## Crystals that contain aluminium: maximum atomic spin moment and elastic constant C44

Values of maximum atomic spin moment and elastic constant C44 are given for 7 crystals that contain aluminium. All were obtained from r2SCAN calculations performed with the unnamed plane-wave code. The calculations do not indicate which of these crystals can actually be made, and certain of them have been described only in theory.

\begin{tabular}{lrr}
\hline
crystal & max. spin moment of an atom (μB) & C44 (GPa) \\
\hline
AlNi3 (Cu3Au type) & 0.3 & 153.77 \\
Ba2AlRuO6 (Fm-3m) & 1.7 & 133.31 \\
AlFe (CsCl type) & 0.8 & 109.28 \\
Ca2AlRuO6 (Fm-3m) & 1.7 & 106.58 \\
TiAlRu (I4mm) & 0.6 & 105.48 \\
ErAl2 (cubic Laves) & 3.0 & 64.56 \\
AlFeAu2O4 (R-3m) & 4.0 & 30.68 \\
\hline
\end{tabular}

The highest and lowest values of the elastic constant C44 are those of AlNi3 (153.77 GPa) and AlFeAu2O4 (30.68 GPa). The elastic constant C44 tends to fall as the maximum atomic spin moment rises across the table. Although Ba2AlRuO6 has a larger maximum atomic spin moment than TiAlRu (1.7 μB and 0.6 μB), its elastic constant C44 of 133.31 GPa is higher than the 105.48 GPa of TiAlRu.